### Table of band gaps for crystals that contain cadmium

This table contains calculated band gaps for 16 crystals that contain cadmium. Method: rSCAN. Program: VASP. Lattice parameters and atomic positions come from an earlier relaxation with r2SCAN. Mean atomic masses are taken from the formulas, not from the calculations.

```
crystal            band gap (eV)  mean atomic mass (u)
K6ZnCdH10 (I-42m)            4.0                    23
Mg3Zn2CdO6 (Pm)              1.7                    34
CdCN2 (R-3m)                 2.8                    38
ZnCdGe4O10 (Amm2)            2.1                    39
CaMg2ZnCd2O6 (Cm)            1.7                    40
Zn4CdO5 (I-4m2)              0.7                    45
MgCd3Cu2O6 (P3m1)            0.0                    49
ZnCdO2 (Cmmm)                0.4                    52
GaIn3Cd2O8 (R-3m)            1.6                    55
ZnCdW4O10 (Amm2)             0.0                    67
ZnCdSe2 (Pmn2_1)             1.3                    84
SrCd2As2 (P-3m1)             0.6                    92
La2CdRh2 (P4/mbm)            0.0                   119
Zn2CdHgTe4 (R3m)             0.6                   119
ZnCd4HgTe6 (Pm)              0.8                   123
Hf5Cd (P-62m)                0.0                   167
```

Crystals with a larger band gap tend to have a lower mean atomic mass. The tendency does not hold in every case. Compare ZnCd4HgTe6 and MgCd3Cu2O6: the former has the larger band gap (0.8 eV against 0.0 eV), but its mean atomic mass is higher (123 u against 49 u). Likewise, Zn2CdHgTe4 has a larger band gap than ZnCdW4O10 (0.6 eV and 0.0 eV), but a higher mean atomic mass (119 u and 67 u).